For 12 crystals that contain silicon, we calculated the shear modulus, Poisson's ratio, bulk modulus and Debye temperature with SevenNet-l3i5, using SevenNet, and gathered the results in the table.

| crystal | shear modulus (GPa) | Poisson's ratio | bulk modulus (GPa) | elastic Debye temperature (K) |
|---|---|---|---|---|
| SiCO4 (Cc) | 47.14 | 0.110 | 44.8 | 621.51 |
| SiC (zinc blende) | 124.85 | 0.238 | 196.5 | 945.92 |
| Si4GeC5 (R3m) | 123.68 | 0.247 | 203.5 | 857.11 |
| Mg2SiGeO6 (Cm) | 69.03 | 0.248 | 113.9 | 639.88 |
| Zr2Si2SO7 (Cm) | 52.15 | 0.287 | 105.3 | 504.89 |
| ScGaSiGeO7 (P1) | 55.29 | 0.321 | 136.0 | 531.14 |
| Cu2HgSiTe4 (Pmn2_1) | 16.96 | 0.330 | 44.3 | 179.55 |
| Sc2HfSiO7 (Cm) | 43.84 | 0.340 | 122.8 | 434.06 |
| TaNbIr4Mo2Si4 (Pm) | 61.00 | 0.376 | 225.4 | 300.97 |
| Ni6IrRuSi6Ge2 (R3) | 32.91 | 0.400 | 153.6 | 295.16 |
| NiRuSi2 (P4/mmm) | 51.42 | 0.404 | 249.6 | 386.78 |
| NiIrSi4 (R-3m) | 14.69 | 0.449 | 140.3 | 202.77 |

No crystal in the table exceeds the Poisson's ratio of NiIrSi4, at 0.449, and none falls below that of SiCO4, at 0.110. Look down the table and a trend appears: crystals whose Poisson's ratio is higher usually have a Debye temperature that is lower. Not every crystal fits. NiRuSi2 has a Poisson's ratio of 0.404 and Cu2HgSiTe4 one of 0.330, so the Poisson's ratio of NiRuSi2 is higher. Yet the Debye temperature of NiRuSi2 is higher: 386.78 K against 179.55 K. Likewise, Si4GeC5 has a higher Poisson's ratio than SiCO4 (0.247 and 0.110 respectively), yet its Debye temperature is higher: 857.11 K, compared with 621.51 K for SiCO4.